The table below lists the Poisson's ratio, elastic constant C44, shear modulus and elastic constant C33 of 12 crystals that contain sulfur, all calculated with PET-OMat-S in UPET.

```
crystal,Poisson's ratio,C44 (GPa),shear modulus (GPa),C33 (GPa)
Mg3Se2S (I-4m2),0.346,23.2,16,60.3
Hg3SeS2 (I-4m2),0.345,23.6,16,57.9
Hg2SeS (R-3m),0.344,21.6,21,86.9
Zn2Cd3TeS4 (I-4m2),0.338,23.9,19,70.3
Ni3SeS (R32),0.325,41.2,46,174.4
TaSN (P4/nmm),0.316,71.4,84,366.8
Zn2SeS (P3m1),0.295,25.4,29,120.4
Zn4TeSe2S (P3m1),0.295,20.9,25,108.3
ScS (NiAs type),0.275,72.9,48,158.8
Pb6SeS5 (P-3m1),0.272,40.3,26,69.0
ZnAlAsS (R3m),0.265,32.4,36,131.9
LiBePS4 (I-4),0.261,29.3,21,49.9
```

There is a general trend in the table for the elastic constant C33 to be higher where the shear modulus is higher. The trend does not hold for Pb6SeS5 and Hg2SeS. Pb6SeS5 has a higher shear modulus than Hg2SeS (26 GPa and 21 GPa). Its elastic constant C33 of 69.0 GPa is still lower than the 86.9 GPa of Hg2SeS.

Whether every crystal here can be made is beyond what these calculations show. Some exist only as computed structures.